Calculated minimum direct gap and ionisation energy of films that contain strontium

The values in the table below are the minimum direct gap and ionisation energy of 7 films that contain strontium, calculated with HSEsol using VASP 6.6.1. The crystal structures themselves had been relaxed beforehand with PBEsol.

```
crystal            crystal structure                     film  minimum direct gap (eV)  ionisation energy (eV)
Sr2Zn2BiAsF2(100)                  –   8 Å, Bi at the surface                     0.68                    3.13
SrTe(110)                  rock salt                    7.0 Å                     1.66                    4.27
SrCd2As2(0001)                 P-3m1                   22.0 Å                     0.96                    4.58
SrS(001)                           –  15 Å, Sr at the surface                     3.31                    5.25
Sr3Cd2S5(001)                      –  15 Å, Cd at the surface                     1.89                    6.54
Sr3Zn2S5(001)                      –  15 Å, Zn at the surface                     1.51                    6.97
SrF2(111)                   fluorite                    6.7 Å                     8.31                    9.35
```

No crystal in the table has a minimum direct gap above that of SrF2(111), which is 8.31 eV, or below that of Sr2Zn2BiAsF2(100), which is 0.68 eV. The minimum direct gap follows the ionisation energy fairly well, in the sense that crystals whose ionisation energy is higher mostly have a larger minimum direct gap too. An example that does not follow the pattern is Sr3Zn2S5(001), whose ionisation energy of 6.97 eV exceeds the 5.25 eV of SrS(001), while the minimum direct gap of Sr3Zn2S5(001) (1.51 eV) is smaller than that of SrS(001) (3.31 eV).